Calculations with r2SCAN in the unnamed plane-wave code give the substitution energy, distance to the site's neighbours and maximum gap near the Fermi level of 13 chlorine-doped crystals. The table collects the results.

```
crystal      crystal structure                             defect  substitution energy (eV)  mean distance to neighbours (Å)  max. gap near the Fermi level (eV)
Zr3Hf2S10                    –  Cl-doped, sheet, cell of 30 atoms                    -0.194                            2.714                               1.632
Cd3Se2S                     Cm         Cl-doped, cell of 36 atoms                     0.692                            2.815                               1.131
Zn3Cd3TeSe5               P3m1         Cl-doped, cell of 36 atoms                     1.035                            2.858                               0.840
BaScCuSe3                 Cmcm         Cl-doped, cell of 36 atoms                     0.331                            2.831                               1.057
SiGeO4                    Cmmm         Cl-doped, cell of 24 atoms                     8.109                            2.188                               2.927
MnCdSe2                     Cm         Cl-doped, cell of 32 atoms                     0.819                            2.726                               1.276
BN                    wurtzite         Cl-doped, cell of 72 atoms                    13.665                            1.852                               4.400
AlN                   wurtzite         Cl-doped, cell of 72 atoms                     8.574                            2.388                               4.428
Cd8Se3S5                  P3m1         Cl-doped, cell of 48 atoms                     0.572                            2.798                               1.026
GaP                zinc blende         Cl-doped, cell of 32 atoms                     2.443                            2.651                               1.477
Mg2ZnCd2S5                Imm2         Cl-doped, cell of 30 atoms                     1.323                            2.683                               2.260
Zn3SeS2                   P3m1         Cl-doped, cell of 48 atoms                     1.599                            2.535                               2.043
MgSiN2                  Pna2_1         Cl-doped, cell of 32 atoms                     5.569                            2.285                               2.695
```

The maximum gap near the Fermi level and the distance to the site's neighbours tend to move in opposite directions. Where the maximum gap near the Fermi level is larger, the distance to the site's neighbours is mostly smaller. Compare Cl-doped AlN and Cl-doped SiGeO4. The maximum gap near the Fermi level of Cl-doped AlN is larger, at 4.428 eV against 2.927 eV. Yet its distance to the site's neighbours is larger: 2.388 Å against 2.188 Å. Of the crystals listed, 3 contain nitrogen. Their mean maximum gap near the Fermi level is 3.841 eV. The mean for the remainder is 1.567 eV.

All defects considered here are neutral. Energies are given for atoms exchanged with the pure elements.